This section reports the gap between filled and empty levels and maximum atomic spin moment of 6 point defects in crystals that contain sulfur. The values were calculated with VASP, using HSE06. The geometries were taken from an earlier relaxation with r2SCAN+rVV10.

| crystal | crystal structure | defect | gap between filled and empty levels (eV) | max. spin moment of an atom (μB) |
|---|---|---|---|---|
| SnS2 | P6_3mc | B-doped, cell of 24 atoms | 0.000 | 0.23 |
| Sb2S3 | Pnma | V-doped, cell of 40 atoms | 1.538 | 1.94 |
| ZrPtTeS3 | P3m1 | Fe-doped, cell of 24 atoms | 0.000 | 3.68 |
| ZrS2 | CdI2 type | Ge-doped, cell of 27 atoms | 0.000 | 0.59 |
| SiS2 | Ibam | Bi-doped, cell of 48 atoms | 1.116 | 0.29 |
| HfS2 | CdI2 type | Ru-doped, cell of 27 atoms | 0.579 | 1.54 |

When the maximum atomic spin moment is compared with the gap between filled and empty levels across the table, no systematic trend emerges.